Films that contain carbon: calculated surface energy, work function and density of states near the Fermi level

For 8 films that contain carbon, the surface energy, work function and density of states near the Fermi level were calculated in VASP at the PBEsol level and are listed below.

```
crystal          crystal structure    film  surface energy (J/m²)  work function (eV)  DOS within 0.2 eV of the Fermi level (states/eV per atom)
TiCrCN(11-20)                  R3m   8.9 Å                    2.6                 3.9                                                      0.558
Hf2SiC(100)                   Imm2   6.2 Å                    2.0                 3.9                                                      0.669
Ti2V2CN(100)                  C2/m  10.2 Å                    2.7                 3.6                                                      0.738
WSiC2(11-20)                  P3m1   9.3 Å                    2.3                 4.6                                                      0.347
LiMoC2(11-20)                 R-3m   7.7 Å                    0.8                 4.8                                                      0.269
Ta2NbC3(001)                  Cmcm   8.9 Å                    1.8                 3.6                                                      0.358
RuC2(100)                     Pmmn   3.8 Å                    3.5                 4.8                                                      0.868
Ti3NbCN3(11-20)                R3m   7.6 Å                    3.1                 3.4                                                      0.499
```

Crystals with a higher density of states near the Fermi level mostly have a higher surface energy as well, though not in every case. Compare Hf2SiC(100) with Ti3NbCN3(11-20). The density of states near the Fermi level of Hf2SiC(100) is higher (0.669 states/eV per atom against 0.499 states/eV per atom), yet its surface energy (2.0 J/m²) is lower than that of Ti3NbCN3(11-20) (3.1 J/m²).

Of the crystals in the table, 3 contain titanium. Their mean surface energy is 2.8 J/m², compared with 2.1 J/m² for the remainder. The highest surface energy in the table belongs to RuC2(100) (3.5 J/m²), the lowest to LiMoC2(11-20) (0.8 J/m²).